## Density of states near the Fermi level, volume per atom and density for crystals that contain palladium

Calculations with PBEsol in VASP 6.6.1 gave the density of states near the Fermi level, volume per atom and density shown here. The table contains 15 crystals that contain palladium. The mean atomic mass was taken from the formula, not from the calculations.

```
crystal        structure  DOS within 0.2 eV of the Fermi level (states/eV per atom)  volume per atom (Å³)  mean atomic mass (u)  density (g/cm³)
Co3Pd2RuSi3         Amm2                                                      0.878                  12.1                 63.88             8.78
Fe2CoPd             Cmmm                                                      0.736                  12.1                 69.26             9.51
Fe2Co3Pd3          P-4m2                                                      0.744                  12.4                 75.97            10.21
Ti2Ni3PdSi2         Pmm2                                                      0.547                  12.4                 54.30             7.25
CoPd               P-3m1                                                      0.814                  12.7                 82.68            10.82
AlFe4Pd2Bi           R3m                                                      0.696                  14.2                 84.02             9.86
Fe2PdPt5          I4/mmm                                                      1.170                  14.3                149.19            17.36
PdIr3Si3Ge            Pm                                                      0.236                  14.6                105.00            11.98
PdPt4               C2/m                                                      1.824                  14.9                177.35            19.76
PdMo3         Cu3Au type                                                      0.827                  15.0                 98.57            10.91
Ni2CuAgPd2          Amm2                                                      1.202                  15.1                 83.61             9.19
CdAuPd6           P4/mmm                                                      1.047                  15.3                118.49            12.87
ScZrPd4            F-43m                                                      0.837                  16.8                 93.64             9.26
In2Au3Pd2Ge3        P2/m                                                      0.390                  18.5                125.13            11.21
GaAuPdSb            P3m1                                                      0.341                  19.4                123.72            10.57
```

The volume per atom and the mean atomic mass tend to rise together. Where the volume per atom is larger, the mean atomic mass is mostly higher too. ScZrPd4 and Fe2PdPt5 go against this tendency. ScZrPd4 has the larger volume per atom of the two (16.8 Å³ against 14.3 Å³). Yet its mean atomic mass is lower (93.64 u against 149.19 u). Ni2CuAgPd2 is a further exception. Its volume per atom is larger than that of PdIr3Si3Ge, at 15.1 Å³ against 14.6 Å³. Its mean atomic mass is nevertheless lower, at 83.61 u against 105.00 u. These calculations do not tell whether each crystal can be made. A few of them have only been described on paper.